## Shear modulus, elastic constant C13 and minimum optical phonon frequency of crystals that contain zirconium, computed values

All shear modulus, elastic constant C13 and minimum optical phonon frequency values for the 8 crystals that contain zirconium below were calculated in CP2K 2026.2 at the LDA level.

| crystal | structure | shear modulus (GPa) | C13 (GPa) | min. optical phonon at Γ (cm⁻¹) |
|---|---|---|---|---|
| ZrPCl | P3m1 | 23 | 10 | 143.68 |
| ZrS2 | CdI2 type | 32 | 11 | 167.23 |
| ZrMoN2 | P-6m2 | 143 | 243 | 139.66 |
| ZrTiPTe2 | R3m | 34 | 26 | 77.48 |
| ZrGeTe | P4/nmm | 57 | 83 | 93.47 |
| ZrTiS4 | P-3m1 | 35 | 11 | 42.04 |
| Zr2SeS3 | P3m1 | 30 | 11 | 32.62 |
| ZrTe2 | CdI2 type | 24 | 16 | 103.85 |

The elastic constant C13 ranges from 10 GPa for ZrPCl up to 243 GPa for ZrMoN2. In general, a higher shear modulus goes along with a higher elastic constant C13 in this set. ZrS2 and ZrTe2 go against this: ZrS2 has the higher shear modulus of the two (32 GPa against 24 GPa), yet its elastic constant C13 is lower (11 GPa against 16 GPa).